For this exercise I calculated the lattice parameter c and volume per atom of 12 crystals of space group R3 that contain oxygen with PET-MAD-S 1.6, running UPET, and collected the results in the table below. The formula alone fixes the mean atomic mass, so this column does not depend on the calculations.

| crystal | c (Å) | mean atomic mass (u) | volume per atom (Å³) |
|---|---|---|---|
| LiTaNbAgO6 | 13.8883 | 48.47 | 11.5 |
| YGaIn2O6 | 14.3441 | 48.43 | 12.2 |
| Cd2SiGeO6 | 14.9519 | 42.15 | 10.8 |
| Na2VBiO6 | 15.4622 | 40.19 | 12.7 |
| ScGa2InO6 | 13.7921 | 39.52 | 10.8 |
| Li2ZrWO6 | 13.9153 | 38.49 | 10.7 |
| Li2NbSbO6 | 13.7011 | 32.45 | 10.4 |
| Ti2AlCuO6 | 13.4725 | 28.23 | 9.8 |
| V2CuHO6 | 14.2161 | 26.24 | 9.2 |
| Sc3AlO6 | 13.8666 | 25.78 | 10.8 |
| Li2NbVO6 | 13.6406 | 25.37 | 10.0 |
| Al3GaO6 | 13.1085 | 24.67 | 8.8 |

I see a tendency for volume per atom and lattice parameter c to go up together, with some exceptions. There are exceptions, such as ScGa2InO6 and V2CuHO6: ScGa2InO6 has the larger volume per atom (10.8 Å³ against 9.2 Å³), yet its lattice parameter c is smaller (13.7921 Å against 14.2161 Å). LiTaNbAgO6 and Cd2SiGeO6 likewise go against the trend. I get 11.5 Å³ and 10.8 Å³ for the volume per atom of LiTaNbAgO6 and Cd2SiGeO6, so LiTaNbAgO6 has the larger volume per atom. Its lattice parameter c, however, is smaller: 13.8883 Å for LiTaNbAgO6 and 14.9519 Å for Cd2SiGeO6. Averaged over the 3 crystals that contain aluminium, the lattice parameter c is 13.4825 Å, against 14.2124 Å for the rest. The lattice parameter c ranges from 13.1085 Å for Al3GaO6 up to 15.4622 Å for Na2VBiO6. Calculations of this kind do not tell us whether all of these crystals can be made, and some of them exist only on paper.